## Point defects in crystals that contain bismuth: computed maximum atomic spin moment and substitution energy

For 10 point defects in crystals that contain bismuth we compute the maximum atomic spin moment and substitution energy with PBE in Quantum ESPRESSO. The table gives the values.

<table>
<tr><th>crystal</th><th>crystal structure</th><th>defect</th><th>max. spin moment of an atom (μB)</th><th>substitution energy (eV)</th></tr>
<tr><td>ScBiO3</td><td>R3c</td><td>Sn-doped, cell of 30 atoms</td><td>0.1</td><td>6.469</td></tr>
<tr><td>Mn2BiSbO6</td><td>R3</td><td>Pt-doped, cell of 30 atoms</td><td>3.6</td><td>4.012</td></tr>
<tr><td>Li2NbBiO6</td><td>R3</td><td>Ti-doped, cell of 40 atoms</td><td>0.1</td><td>1.490</td></tr>
<tr><td>LaFe2BiO6</td><td>R3</td><td>Co-doped, cell of 30 atoms</td><td>3.5</td><td>1.303</td></tr>
<tr><td>AlBi3O6</td><td>R3</td><td>Ge-doped, cell of 30 atoms</td><td>0.1</td><td>1.004</td></tr>
<tr><td>AlFeBi2O6</td><td>R3</td><td>Pb-doped, cell of 30 atoms</td><td>3.7</td><td>0.928</td></tr>
<tr><td>BiFeO3</td><td>R3c</td><td>Pb-doped, cell of 30 atoms</td><td>3.5</td><td>0.752</td></tr>
<tr><td>CaMnBiAs</td><td>I4/mmm</td><td>Fe-doped, +3% biaxial strain in the (001) plane, cell of 40 atoms</td><td>3.6</td><td>0.668</td></tr>
<tr><td>Al3BiO6</td><td>R3</td><td>Ge-doped, cell of 40 atoms</td><td>0.2</td><td>0.386</td></tr>
<tr><td>LiBiF6</td><td>R-3</td><td>Hf-doped, cell of 32 atoms</td><td>0.1</td><td>−6.916</td></tr>
</table>

Sn-doped ScBiO3 has the highest substitution energy in the table (6.469 eV), and Hf-doped LiBiF6 has the lowest substitution energy (−6.916 eV). The substitution energy does not follow the maximum atomic spin moment in any clear way across these crystals.

We treat all defects as neutral and compute their energies for atoms exchanged with the pure elements.